# Formation energy and elastic constant C12 of crystals that contain zirconium

This report covers 8 crystals that contain zirconium. Their formation energy and elastic constant C12 were obtained from PET-MAD-S 1.6 calculations carried out with UPET.

```
crystal	structure	formation energy (eV/atom)	C12 (GPa)
Zr2Nb2CN3	R-3m	-1.377	152.91
Zr2Ti2NbWN6	P3m1	-1.457	141.35
Zr2HfNbN4	P-6m2	-1.805	128.17
ZrHfW2C2	P3m1	-0.451	117.95
Zr2VN3	P-6m2	-1.374	106.81
Zr3Mo3Bi2	R32	-0.011	98.37
ZrZn3	Cu3Au type	-0.322	78.80
ZrHf5N6	P-62m	-1.922	76.01
```

In this table the elastic constant C12 and the formation energy show no clear relation to each other. The highest elastic constant C12 belongs to Zr2Nb2CN3 (152.91 GPa), the lowest elastic constant C12 to ZrHf5N6 (76.01 GPa). Of the crystals in the table, 3 contain niobium. Their mean elastic constant C12 is 140.81 GPa, while the others have a mean of 95.59 GPa.